**Calculated minimum direct gaps of crystals that contain oxygen**

Calculations with WC in FLEUR yield the minimum direct gaps of 16 crystals that contain oxygen, which the table collects. The geometries come from an earlier relaxation with HSE06. The column of mean atomic mass follows from the chemical formula and was not calculated.

\begin{tabular}{lrrr}
\hline
crystal & structure & mean atomic mass (u) & minimum direct gap (eV) \\
\hline
BaTiO3 & Amm2 & 47 & 2.8 \\
Al2O3 & R-3c & 20 & 6.2 \\
LuYAl2O6 & P4/mmm & 41 & 3.2 \\
Pb2Bi2O7 & Fd-3m & 86 & 2.0 \\
Rb2KNb3O9 & P3m1 & 42 & 2.9 \\
LiNbO3 & P4mm & 30 & 2.7 \\
AgNbO3 & P4mm & 50 & 1.7 \\
SrHfO3 & I4/mcm & 63 & 4.1 \\
In2O3 & R-3c & 56 & 1.2 \\
SnPbO3 & I4/mcm & 75 & 2.1 \\
Ba2SnO4 & I4/mmm & 65 & 3.2 \\
SnO2 & rutile & 50 & 1.1 \\
KGaO2 & R-3m & 35 & 3.4 \\
BaO2 & I4/mmm & 56 & 2.1 \\
KO & P4\_2/mnm & 28 & 1.8 \\
Ba2HfTiO6 & P4/mmm & 60 & 2.0 \\
\hline
\end{tabular}

In this table, the minimum direct gap and the mean atomic mass are not related in any clear way. No crystal here exceeds Al2O3 in minimum direct gap, and none falls below SnO2.